For 12 crystals of space group P3m1 that contain silicon, the table reports the formation energy, density and Debye temperature as calculated with SevenNet-0 in SevenNet. The formula gives the mean atomic mass directly. It is not an outcome of the calculations.

| crystal | formation energy (eV/atom) | density (g/cm³) | mean atomic mass (u) | elastic Debye temperature (K) |
|---|---|---|---|---|
| LiCoIrSi | -0.5331 | 10.3 | 72 | 339 |
| NiPdSi | -0.4971 | 8.0 | 64 | 218 |
| TaSi2C3 | -0.1977 | 6.5 | 46 | 519 |
| Zr3Ni2RuSi3 | -0.5093 | 6.1 | 64 | 259 |
| Zr3Ni2PdSi3 | -0.5197 | 6.0 | 65 | 239 |
| CdSiSbN | 0.0545 | 5.5 | 69 | 178 |
| Ti2CoNi2Si4 | -0.6295 | 5.1 | 43 | 242 |
| TiCoNiSi6 | -0.4048 | 4.3 | 37 | 416 |
| VSiC2 | -0.0021 | 4.0 | 26 | 565 |
| Si7SnC8 | -0.0718 | 3.8 | 26 | 792 |
| NbSi7C8 | -0.2266 | 3.7 | 24 | 804 |
| Ti2Si3C5 | -0.2623 | 3.5 | 24 | 617 |

The table places NbSi7C8 at the top in Debye temperature with 804 K and CdSiSbN at the bottom with 178 K. Crystals with a higher mean atomic mass tend to have a lower Debye temperature, though not in every case. LiCoIrSi runs against this trend. Its mean atomic mass is higher than that of NiPdSi (72 u against 64 u), yet its Debye temperature is higher (339 K against 218 K).

These calculations say nothing about whether every crystal listed here can be made, and some are known only on paper.